Each row of the table is one of 11 crystals with the Heusler structure that contain cobalt. The columns give the elastic constant C44 and lattice parameter a. All entries were obtained with SevenNet-0 in SevenNet 0.13.0.

| crystal | C44 (GPa) | a (Å) |
|---|---|---|
| FeCo2Pb | 37.1 | 6.08 |
| Al2CoCu | 40.9 | 5.80 |
| Co2ReSi | 48.7 | 5.73 |
| InFeCo2 | 55.7 | 5.97 |
| CdFeCo2 | 60.7 | 5.96 |
| Al2CoRh | 78.9 | 5.88 |
| ZnFeCo2 | 86.0 | 5.73 |
| GaFeCo2 | 86.7 | 5.72 |
| TiBeCo2 | 91.6 | 5.59 |
| AlFeCo2 | 93.1 | 5.70 |
| CoNi2Rh | 124.2 | 5.74 |

The elastic constant C44 and the lattice parameter a tend to move in opposite directions. This holds for most entries. Al2CoRh does not fit this pattern when set beside Co2ReSi. Its elastic constant C44 is higher, 78.9 GPa against 48.7 GPa. Its lattice parameter a is larger, 5.88 Å against 5.73 Å. Down the group, the elastic constant C44 falls steadily: AlFeCo2 93.1 GPa, GaFeCo2 86.7 GPa, InFeCo2 55.7 GPa.